Below are the Poisson's ratio and mean nearest-neighbour distance of 13 crystals of space group P2_1. We calculated them with SevenNet-0, using SevenNet.

| crystal | Poisson's ratio | mean nearest-neighbour distance (Å) |
|---|---|---|
| Cu5Au5Sn2 | 0.46 | 2.72 |
| PdRuGe2 | 0.41 | 2.49 |
| CrMoSi2 | 0.42 | 2.46 |
| Re2SiGe | 0.43 | 2.42 |
| Ru2SiGe | 0.34 | 2.39 |
| CoRuSi2 | 0.37 | 2.36 |
| FeNiSiGe | 0.37 | 2.35 |
| YTaO4 | 0.30 | 2.05 |
| YNbO4 | 0.31 | 2.04 |
| TiNbO4 | 0.30 | 1.96 |
| Mg2SiGeN4 | 0.28 | 1.87 |
| WMoO6 | 0.16 | 1.83 |
| SiGeN2O | 0.21 | 1.71 |

Of all the crystals here, Cu5Au5Sn2 has the largest mean nearest-neighbour distance: 2.72 Å. At the other end sits SiGeN2O, with 1.71 Å. Here mean nearest-neighbour distance and Poisson's ratio mostly rise together. A larger mean nearest-neighbour distance usually comes with a higher Poisson's ratio. PdRuGe2 is an exception. Its mean nearest-neighbour distance is larger than that of Re2SiGe (2.49 Å against 2.42 Å). Yet its Poisson's ratio is lower: 0.41 against 0.43.